This table gathers calculated maximum zone-centre phonon frequency without LO shift and Debye temperature for 14 crystals that contain nitrogen. The calculations were done in SevenNet 0.13.0 with SevenNet-0.

<table>
<tr><th>crystal</th><th>max. phonon at Γ, no LO shift (cm⁻¹)</th><th>elastic Debye temperature (K)</th></tr>
<tr><td>Zr3HfN4 (C2/m)</td><td>475.9</td><td>489.07</td></tr>
<tr><td>Hf2AlN (R-3m)</td><td>417.4</td><td>295.24</td></tr>
<tr><td>TaCd2N3 (C2/m)</td><td>574.4</td><td>227.43</td></tr>
<tr><td>Zr2SN (R-3m)</td><td>370.9</td><td>408.29</td></tr>
<tr><td>TaWCN (P3m1)</td><td>736.7</td><td>373.46</td></tr>
<tr><td>ZrTiMoN3 (I4mm)</td><td>532.3</td><td>470.75</td></tr>
<tr><td>Nb6CN2 (P312)</td><td>551.1</td><td>414.88</td></tr>
<tr><td>Ti2Mo2CN (Imm2)</td><td>569.9</td><td>537.54</td></tr>
<tr><td>Zr2HfN3 (P2/m)</td><td>494.6</td><td>475.54</td></tr>
<tr><td>V6CN2 (P-31m)</td><td>578.8</td><td>530.09</td></tr>
<tr><td>Zn2SiGeN4 (Pc)</td><td>816.2</td><td>614.36</td></tr>
<tr><td>TiTa2Nb2MoN6 (P-6)</td><td>565.7</td><td>365.94</td></tr>
<tr><td>HfTi3CN3 (P4mm)</td><td>604.1</td><td>661.16</td></tr>
<tr><td>ZrTiCN (P4/mmm)</td><td>511.2</td><td>695.24</td></tr>
</table>

Knowing the maximum zone-centre phonon frequency without LO shift of a crystal here tells us little about its Debye temperature. Compare TaCd2N3 and V6CN2. Their maximum zone-centre phonon frequencies without LO shift are close, at 574.4 cm⁻¹ and 578.8 cm⁻¹, while the Debye temperature is 227.43 K for TaCd2N3 and 530.09 K for V6CN2. The mean maximum zone-centre phonon frequency without LO shift is 477.0 cm⁻¹ for the 5 crystals that contain zirconium and 601.6 cm⁻¹ for those that do not. The highest maximum zone-centre phonon frequency without LO shift belongs to Zn2SiGeN4 (816.2 cm⁻¹). The lowest maximum zone-centre phonon frequency without LO shift belongs to Zr2SN (370.9 cm⁻¹).